Listed here are 10 crystals of two elements together with their mean nearest-neighbour distance, Drude plasma energy, density of states near the Fermi level and c-axis product of resistivity and mean free path. The calculations used AM05 as implemented in VASP.

```
crystal            mean nearest-neighbour distance (Å)  Drude plasma energy (eV)  DOS within 0.2 eV of the Fermi level (states/eV per atom)  c-axis product of resistivity and mean free path (×10⁻¹⁶ Ω m²)
NbN (NiAs type)                                   2.21                       3.5                                                      0.200                                                           15.92
TaRe2 (CdI2 type)                                 2.70                       8.2                                                      0.758                                                            6.79
NbRh (P4/mmm)                                     2.76                       7.7                                                      0.805                                                            5.51
TiN (P6_3/mmc)                                    2.01                       5.6                                                      0.479                                                            7.05
TiAl3 (I4/mmm)                                    2.70                       4.2                                                      0.430                                                           15.18
AlNi (P4/mmm)                                     2.48                       7.2                                                      0.407                                                            7.28
Al3Ag (I4/mmm)                                    2.85                      10.1                                                      0.341                                                            7.31
MoP (WC type)                                     2.43                       5.6                                                      0.378                                                            8.82
AlP2 (P6/mmm)                                     2.52                      11.7                                                      0.396                                                            6.18
ZnNi (P4/mmm)                                     2.48                       6.4                                                      0.297                                                            6.36
```

As a rule, the entries with a higher Drude plasma energy are those with a smaller c-axis product of resistivity and mean free path. Al3Ag and ZnNi go against this: Al3Ag has the higher Drude plasma energy of the two (10.1 eV against 6.4 eV), yet its c-axis product of resistivity and mean free path is larger, 7.31 ×10⁻¹⁶ Ω m² against 6.36 ×10⁻¹⁶ Ω m².